Using PET-OMat-S in UPET, we calculated the density and maximum zone-centre phonon frequency without LO shift of 14 crystals that contain sulfur, which the table below summarizes.

\begin{tabular}{lrr}
\hline
crystal & density (g/cm³) & max. phonon at Γ, no LO shift (cm⁻¹) \\
\hline
LaLuS3 (P3m1) & 5.5 & 278.57 \\
YTlS2 (R-3m) & 5.6 & 257.77 \\
YNbSN2 (P-6m2) & 5.3 & 778.00 \\
NaFeP2S7 (C2) & 2.2 & 563.04 \\
Au2GeS3 (Imm2) & 6.9 & 328.26 \\
MgCdS2 (R3m) & 3.4 & 321.56 \\
La4MgS6O (P6\_3mc) & 4.9 & 359.58 \\
Mg2ZnCdS4 (Pm) & 3.2 & 343.27 \\
Zn2BeSeS2 (P3m1) & 4.0 & 569.31 \\
Ba3HfSn2S9 (Cmmm) & 4.8 & 387.50 \\
CaBe2CS (P3m1) & 2.6 & 853.93 \\
Au2PbS3 (Cc) & 5.5 & 329.94 \\
ZrAgS2 (R3m) & 5.6 & 304.47 \\
HfAg2PbS4 (C2/m) & 6.5 & 293.69 \\
\hline
\end{tabular}

The maximum zone-centre phonon frequency without LO shift is highest for CaBe2CS (853.93 cm⁻¹) and lowest for YTlS2 (257.77 cm⁻¹). The density mostly decreases as the maximum zone-centre phonon frequency without LO shift increases.

YNbSN2 departs from this trend. Its maximum zone-centre phonon frequency without LO shift is higher than that of Mg2ZnCdS4 (778.00 cm⁻¹ against 343.27 cm⁻¹), yet its density is higher (5.3 g/cm³ against 3.2 g/cm³). A further exception involves Au2GeS3 and LaLuS3: Au2GeS3 has the higher maximum zone-centre phonon frequency without LO shift (328.26 cm⁻¹ against 278.57 cm⁻¹ for LaLuS3), while its density (6.9 g/cm³) is higher than that of LaLuS3 (5.5 g/cm³). These calculations do not establish that every listed crystal can be made. Some are known only on paper.